On the mean nearest-neighbour distance and density of crystals that contain bromine

The following table gives the calculated mean nearest-neighbour distance and density of 12 crystals that contain bromine. The calculations were carried out with PET-MAD-S 1.6 in UPET 0.3.1. Unlike the other quantities, the mean atomic mass follows from the formula and is not a calculated result.

| crystal | structure | mean nearest-neighbour distance (Å) | density (g/cm³) | mean atomic mass (u) |
|---|---|---|---|---|
| Mg2PBr | P3m1 | 2.57 | 2.90 | 39.9 |
| CdHgAsBr | R3m | 2.64 | 6.16 | 117.0 |
| K2PdBr3Cl | Amm2 | 2.65 | 3.34 | 65.7 |
| CsLiBr2 | P4/nmm | 2.84 | 3.73 | 74.9 |
| K2SnBr6 | Fm-3m | 2.87 | 3.77 | 75.1 |
| YTlBr4 | Cmmm | 2.87 | 4.26 | 102.2 |
| KSn2Br5 | I4/mcm | 2.88 | 4.32 | 84.5 |
| CaBr2 | Pnnm | 2.90 | 3.35 | 66.6 |
| KNa2SbBr6 | P4/m | 2.92 | 3.17 | 68.6 |
| CsRbInAgBr6 | F-43m | 2.95 | 4.58 | 92.0 |
| Cs3Na2Br5 | I4/mmm | 3.23 | 3.44 | 84.4 |
| Cs3Br2F | P-6m2 | 3.39 | 3.96 | 96.3 |

In general, a higher density is accompanied by a higher mean atomic mass, although the relation is not strict. An exception is provided by KSn2Br5 and Cs3Br2F. The density is higher for KSn2Br5, at 4.32 g/cm³ compared with 3.96 g/cm³, yet the mean atomic mass of KSn2Br5 is lower, at 84.5 u compared with 96.3 u. That Cs3Br2F is less dense than KSn2Br5, although its atoms are heavier, is due to the greater room they occupy. Each atom in Cs3Br2F takes up 40.322 Å³ on average, as against 32.468 Å³ in KSn2Br5. A similar exception is presented by CsRbInAgBr6 relative to YTlBr4. The density of CsRbInAgBr6 is higher (4.58 g/cm³ against 4.26 g/cm³), while its mean atomic mass is lower, with 92.0 u compared with 102.2 u. Since density is the mean atomic mass divided by the volume per atom, the heavier atoms of YTlBr4 are outweighed by the space they occupy. The volume per atom is 39.780 Å³ for YTlBr4 and 33.353 Å³ for CsRbInAgBr6, and this difference accounts for the lower density of YTlBr4. Whether each of these crystals can actually be made is not established by such calculations. Some are known only as computed structures.